### A table of phosphorus-doped crystals that contain selenium with distance to the site's neighbours, change in volume per atom and substitution energy

The distance to the site's neighbours, change in volume per atom and substitution energy below are computed values. We got them with r2SCAN+D3(BJ) in VASP, for 20 phosphorus-doped crystals that contain selenium.

```
crystal      crystal structure                     defect  mean distance to neighbours (Å)  change in volume (%)  substitution energy (eV)
VMoTe3Se                  P3m1  P-doped, cell of 24 atoms                             2.38                  -2.1                       0.5
WTeSe                   P6_3mc  P-doped, cell of 24 atoms                             2.40                  -1.1                       1.1
Mo2TeSeS2                 P3m1  P-doped, cell of 24 atoms                             2.44                  -1.5                       1.1
BiSb3Te3Se3                R3m  P-doped, cell of 30 atoms                             2.62                  -2.0                       1.1
WSnSeS3                   P3m1  P-doped, cell of 24 atoms                             2.44                  -1.0                       1.2
WSeS                     P-3m1  P-doped, cell of 24 atoms                             2.42                  -1.3                       1.2
NbW2MoSe8                 Pmm2  P-doped, cell of 24 atoms                             2.40                  -0.9                       1.3
Ga4TeSe2S                 P3m1  P-doped, cell of 32 atoms                             2.32                  -1.7                       1.5
BiSbTeSe2                   Cm  P-doped, cell of 30 atoms                             2.69                  -1.9                       1.5
Mo4TeSe5S2                P3m1  P-doped, cell of 36 atoms                             2.42                  -0.5                       1.6
GeSnSe3S                  P3m1  P-doped, cell of 24 atoms                             2.43                  -1.0                       1.6
Mo2Se3S                   P3m1  P-doped, cell of 24 atoms                             2.41                  -0.8                       1.7
Ga3Se2S                   P3m1  P-doped, cell of 36 atoms                             2.29                  -1.4                       1.7
AlSe                     P-6m2  P-doped, cell of 32 atoms                             2.31                  -1.2                       1.8
HfTaSe4                  P-3m1  P-doped, cell of 24 atoms                             2.51                  -1.7                       1.8
HfSn2SeS5                 P3m1  P-doped, cell of 36 atoms                             2.61                  -0.4                       2.0
SnSe2                CdI2 type  P-doped, cell of 27 atoms                             2.60                  -2.7                       2.0
Hf4TeSe7                  P3m1  P-doped, cell of 36 atoms                             2.53                  -1.3                       2.2
ZrHf3Se8                  P2/m  P-doped, cell of 24 atoms                             2.52                  -1.9                       2.2
Hf3SeS5                   P3m1  P-doped, cell of 36 atoms                             2.52                  -0.2                       2.9
```

Compare the substitution energy with the change in volume per atom. There's no clear pattern in this table. Average the change in volume per atom over the 10 crystals that contain sulfur. You get -1.0 %. Over the rest, -1.7 %. The change in volume per atom runs from -2.7 % for P-doped SnSe2 up to -0.2 % for P-doped Hf3SeS5.

The defects are neutral. Their energies are for atoms exchanged with the pure elements.